### A comparison of work function and density of states near the Fermi level in films with (110) faces

Listed below are the work function and density of states near the Fermi level of 9 films with (110) faces, as obtained from calculations at the PBEsol level with VASP 6.6.1.

```
crystal       crystal structure                     film  work function (eV)  DOS within 0.2 eV of the Fermi level (states/eV per atom)
MnAlCo2(110)                  –  10 Å, Al at the surface                4.80                                                        0.9
W(110)                      bcc                   17.9 Å                4.92                                                        0.6
LiAg2Sn(110)            Heusler                    9.3 Å                4.18                                                        0.3
NiRu(110)                P4/mmm                    5.4 Å                4.95                                                        1.6
Fe4Ni(110)                 I4/m                    8.9 Å                4.16                                                        1.2
Hf3TiC4(110)             P4/mmm                    9.1 Å                4.13                                                        0.2
Th3B2C3(110)               P2/m                    7.8 Å                2.81                                                        0.3
HgPtSn(110)        half-Heusler                    6.8 Å                4.61                                                        0.6
Co2Ni(110)               I4/mmm                    3.4 Å                4.82                                                        1.4
```

The data suggest a general tendency: where the density of states near the Fermi level is higher, the work function is usually larger too. One departure from the trend concerns Fe4Ni(110) and W(110). With 1.2 states/eV per atom against 0.6 states/eV per atom, Fe4Ni(110) has the higher density of states near the Fermi level, but its work function (4.16 eV) is smaller than that of W(110) (4.92 eV). Of all entries, NiRu(110) has the largest work function and Th3B2C3(110) the smallest work function, at 4.95 eV and 2.81 eV respectively.